## Computed mean nearest-neighbour distance and transverse speed of sound of crystals that contain calcium

Calculated values of the mean nearest-neighbour distance and transverse speed of sound are reported for 11 crystals that contain calcium. All calculations were performed with SevenNet at the SevenNet-0 level.

```
crystal      structure  mean nearest-neighbour distance (Å)  transverse speed of sound (km/s)
BaCaPt3O8          R3m                                2.112                             2.141
CaInAsO         P6_3mc                                2.310                             2.199
Sr5CaGeSnO2       Amm2                                2.691                             2.252
CaGaAsO         P6_3mc                                2.141                             2.440
Ca2LaRuO6         C2/m                                2.104                             2.633
CaMg2CdO4           Cm                                2.054                             2.677
CaHf2PbO6         Amm2                                2.128                             2.746
CaAlAsO         P6_3mc                                2.094                             2.974
Ca3GeO           Pm-3m                                2.566                             3.181
SrCaCr2O4       I4/mmm                                2.175                             3.355
Ca2SO           P4/mmm                                2.671                             4.042
```

The transverse speeds of sound range from 2.141 km/s for BaCaPt3O8 to 4.042 km/s for Ca2SO. Within this table, the transverse speed of sound shows no systematic dependence on the mean nearest-neighbour distance. For the series CaAlAsO 2.974 km/s, CaGaAsO 2.440 km/s, CaInAsO 2.199 km/s, obtained by moving one element down its group, each step is accompanied by a decrease in transverse speed of sound. A close match in mean nearest-neighbour distance between Sr5CaGeSnO2 (2.691 Å) and Ca2SO (2.671 Å) is not reflected in the transverse speed of sound, which amounts to 2.252 km/s and 4.042 km/s, respectively.

It should be kept in mind that such calculations do not show whether every one of these crystals can be made. Some of them exist only on paper.